# Lattice parameter a and density of states near the Fermi level of crystals with the cubic Laves structure

For 13 crystals with the cubic Laves structure I computed the lattice parameter a and density of states near the Fermi level with LDA. The calculations were carried out in GPAW, and the table summarizes the results.

```
crystal   a (Å)  DOS within 0.2 eV of the Fermi level (states/eV per atom)
TaCo2    6.5894                                                       1.50
HfCo2    6.7098                                                       1.28
SrRh2    7.5673                                                       1.11
CaIr2    7.4235                                                       0.93
LuAl2    7.5939                                                       0.62
Li2Mg    7.6594                                                       0.54
YNi2     6.9807                                                       0.48
CaAl2    7.8646                                                       0.47
LaRh2    7.5358                                                       0.46
NaCu2    7.0092                                                       0.26
NaAg2    7.7182                                                       0.26
Au2Bi    7.9069                                                       0.23
NaAu2    7.7523                                                       0.22
```

As a rule, though not without exception, a crystal with a higher density of states near the Fermi level has a smaller lattice parameter a here. This does not hold for Li2Mg and NaCu2. Although Li2Mg has the higher density of states near the Fermi level (0.54 states/eV per atom against 0.26 states/eV per atom), its lattice parameter a (7.6594 Å) is larger than that of NaCu2 (7.0092 Å). Splitting the table, the 3 crystals that contain sodium average 0.25 states/eV per atom in density of states near the Fermi level, while the others average 0.76 states/eV per atom.